# Calculated lattice parameter c, net spin moment per atom and Young's modulus for crystals of space group R-3

The table lists lattice parameter c, net spin moment per atom and Young's modulus for 11 crystals of space group R-3, calculated with PBEsol in the unnamed code.

\begin{tabular}{lrrr}
\hline
crystal & c (Å) & net moment per atom (μB) & Young's modulus (GPa) \\
\hline
La2CoCuO6 & 12.950 & 0.20 & 148.3 \\
MnCoF6 & 13.062 & 0.75 & 75.0 \\
MnFeF6 & 13.182 & 0.98 & 45.9 \\
La2MnCdO6 & 13.259 & 0.30 & 97.5 \\
CaLa2MnO6 & 13.345 & 0.30 & 130.5 \\
La2TiInO6 & 13.360 & 0.10 & 135.3 \\
TiMnF6 & 13.689 & 0.62 & 37.2 \\
Sr2LaRuO6 & 13.976 & 0.30 & 111.8 \\
MnCoC2O6 & 15.016 & 0.20 & 127.4 \\
MnCdC2O6 & 15.790 & 0.50 & 105.5 \\
CoPtCl6 & 15.947 & 0.38 & 65.3 \\
\hline
\end{tabular}

The largest net spin moment per atom belongs to MnFeF6, at 0.98 μB. The smallest net spin moment per atom belongs to La2TiInO6, at 0.10 μB. A larger net spin moment per atom tends to go with a lower Young's modulus, with some exceptions. La2CoCuO6 is an exception: its net spin moment per atom is larger than that of La2TiInO6 (0.20 μB against 0.10 μB), yet its Young's modulus is higher (148.3 GPa against 135.3 GPa). Mean net spin moment per atom: 0.78 μB for the 3 crystals that contain fluorine, 0.28 μB for the rest.